The following table collects the Poisson's ratio and Young's modulus for 6 crystals that contain magnesium. Every entry comes from a calculation with GFN1-xTB in tblite 0.8.0.

| crystal | structure | Poisson's ratio | Young's modulus (GPa) |
|---|---|---|---|
| MgGa4CdO8 | F-43m | 0.348 | 83.93 |
| MgGa4CdO8 | R3m | 0.349 | 89.20 |
| MgZnGa4O8 | F-43m | 0.327 | 100.12 |
| MgGa2O4 | spinel | 0.337 | 102.43 |
| MgGa2O4 | R3m | 0.320 | 119.99 |
| MgGa2O4 | Imma | 0.293 | 148.60 |

Comparing the columns, crystals with a higher Young's modulus mostly have a lower Poisson's ratio. An exception appears with MgGa4CdO8 (R3m) and MgGa4CdO8 (F-43m). Although MgGa4CdO8 (R3m) has the higher Young's modulus (89.20 GPa against 83.93 GPa), its Poisson's ratio of 0.349 is higher than the 0.348 of MgGa4CdO8 (F-43m). The highest Young's modulus in the table belongs to MgGa2O4 (Imma) (148.60 GPa). The lowest belongs to MgGa4CdO8 (F-43m) (83.93 GPa).